For each of 9 crystals that contain hafnium, the file records the Debye temperature, shear modulus, formation energy and Poisson's ratio as calculated with PBEsol using the unnamed plane-wave code.

```
crystal            elastic Debye temperature (K)  shear modulus (GPa)  formation energy (eV/atom)  Poisson's ratio
Zr2Hf2C (P4/mmm)                          320.24                   64                      −0.284            0.304
Hf2Nb4C3 (C2/m)                           443.71                  104                      −0.601            0.281
HfCuN2 (P3m1)                             408.73                   74                      −0.680            0.338
HfNbSi (Ima2)                             445.92                  118                      −0.723            0.223
HfNiRuSi2 (I-4m2)                         443.42                   96                      −0.775            0.295
HfTa2NbC4 (C2/m)                          614.83                  220                      −0.775            0.216
HfTa2C3 (P-3m1)                           587.35                  226                      −0.822            0.208
Hf2TiC3 (I4/mmm)                          608.47                  185                      −0.928            0.203
HfTiSi2S8 (I-4m2)                         427.39                   46                      −0.954            0.287
```

Crystals with a higher shear modulus generally also have a higher Debye temperature, although the pattern is not without exceptions. Zr2Hf2C and HfTiSi2S8 go against this tendency. The shear modulus of Zr2Hf2C is higher (64 GPa compared with 46 GPa), but its Debye temperature, at 320.24 K, is lower than the 427.39 K of HfTiSi2S8. The 5 crystals that contain carbon have a mean shear modulus of 160 GPa. For the remaining entries the mean is 84 GPa.

Calculations of this kind cannot tell whether every crystal listed here can be made. Some are known only as theoretical structures.